The table below lists 9 point defects in crystals that contain thallium with their maximum gap near the Fermi level and maximum shift of a host atom. All values were calculated with PBE in the unnamed code.

```
crystal	crystal structure	defect	max. gap near the Fermi level (eV)	max. shift of a host atom (Å)
Cs2Tl2Cl3F3	R3m	Cl vacancy, cell of 29 atoms	1.6	1.2
RbTl5BrCl5	Pmmm	Cl vacancy (site 1 of 3), cell of 23 atoms	2.2	0.1
Tl3AsSe3	R3m	As interstitial, cell of 29 atoms	0.5	1.2
Tl3AsSe2S	Cm	As vacancy, cell of 27 atoms	0.6	1.9
InTlP2S7	C2	S interstitial, cell of 34 atoms	1.8	1.1
TlBr	rock salt	Tl interstitial, cell of 33 atoms	2.2	0.4
CsTlSnF6	P3m1	F vacancy (1-fold site), cell of 26 atoms	2.3	0.8
TlI	I4/mmm	Tl interstitial, +1% biaxial strain in the (001) plane, cell of 33 atoms	2.1	0.3
TlGeI3	Cmcm	Ge-on-I antisite (site 2 of 2), cell of 30 atoms	0.8	0.8
```

On the whole, a larger maximum gap near the Fermi level goes with a smaller maximum shift of a host atom in this table. Expect some exceptions. Not every pair follows this. For the F vacancy in CsTlSnF6 the maximum gap near the Fermi level is 2.3 eV and the maximum shift of a host atom is 0.8 Å. For the Tl interstitial in TlI they are 2.1 eV and 0.3 Å. So the larger maximum gap near the Fermi level here comes with the larger maximum shift of a host atom.